Calculated density, lattice parameter b, formation energy and lattice parameter a for crystals of space group P2/m that contain nitrogen

Below you'll find the density, lattice parameter b, formation energy and lattice parameter a of 9 crystals of space group P2/m that contain nitrogen. Everything was calculated in VASP at the PBEsol level.

```
crystal,density (g/cm³),b (Å),formation energy (eV/atom),a (Å)
HfNb2VN4,9.53,3.0695,-1.380,5.291
HfNb7N8,9.20,3.0981,-1.322,5.404
Zr3Hf3CN5,10.52,3.2108,-1.840,5.580
HfTi2N3,8.69,3.0572,-1.937,5.290
NaScZn4N4,5.67,3.3495,-0.392,5.781
ScAl5In2N8,5.56,3.0136,-0.985,5.218
Zr3Hf2Ti3N8,8.51,3.1294,-1.930,6.240
ZrTi2VN4,6.23,3.0294,-1.710,5.210
Zr6HfTiN8,8.02,3.1854,-1.954,5.520
```

The largest lattice parameter b in the table belongs to NaScZn4N4, at 3.3495 Å, and the smallest to ScAl5In2N8, at 3.0136 Å. There's a general trend here: the larger the lattice parameter a, the larger the lattice parameter b, more or less. It doesn't hold for Zr3Hf2Ti3N8 compared with Zr3Hf3CN5. Its lattice parameter a is larger (6.240 Å against 5.580 Å), yet its lattice parameter b, at 3.1294 Å, is smaller than that of Zr3Hf3CN5, at 3.2108 Å.